# Basal-plane Drude plasma energies for a set of crystals of three elements

For 15 crystals of three elements, the table gives the basal-plane Drude plasma energies as obtained from PBE calculations carried out with VASP. The mean atomic mass is simply obtained from the formula, whereas the other values come from the calculations.

```
crystal   structure  basal-plane Drude plasma energy (eV)  mean atomic mass (u)
NbAlC2         P3m1                                   2.3                 35.98
MoSi2C3        P3m1                                   2.9                 31.36
LaCo2B2      I4/mmm                                   3.5                 55.68
TiAl2Rh        R-3m                                   4.5                 51.19
Ti2AlAg      P4/mmm                                   4.6                 57.65
MnCo2Ni        P4mm                                   4.8                 57.87
Al2CuIr      P4/mmm                                   5.0                 77.43
Al3NiRu2      P-3m1                                   5.1                 56.96
CaCuS2       P4/mmm                                   5.3                 41.94
Ni2PdPt      I4/mmm                                   6.1                104.72
TaW2N3        P-6m2                                   6.2                 98.44
Co2NiCu       P-6m2                                   6.3                 60.03
NiIrRu2       P-6m2                                   6.4                113.26
TaWMo          I4mm                                   6.9                153.58
Cu2PdSn       P-6m2                                   7.1                 88.06
```

On the whole, the mean atomic mass is higher where the basal-plane Drude plasma energy is higher. CaCuS2 and Ti2AlAg go against this trend. CaCuS2 has the higher basal-plane Drude plasma energy of the two (5.3 eV against 4.6 eV), yet its mean atomic mass, 41.94 u, is lower than that of Ti2AlAg, 57.65 u. In basal-plane Drude plasma energy, Co2NiCu and NiIrRu2 hardly differ (6.3 eV against 6.4 eV). In mean atomic mass, however, they are well apart, at 60.03 u and 113.26 u.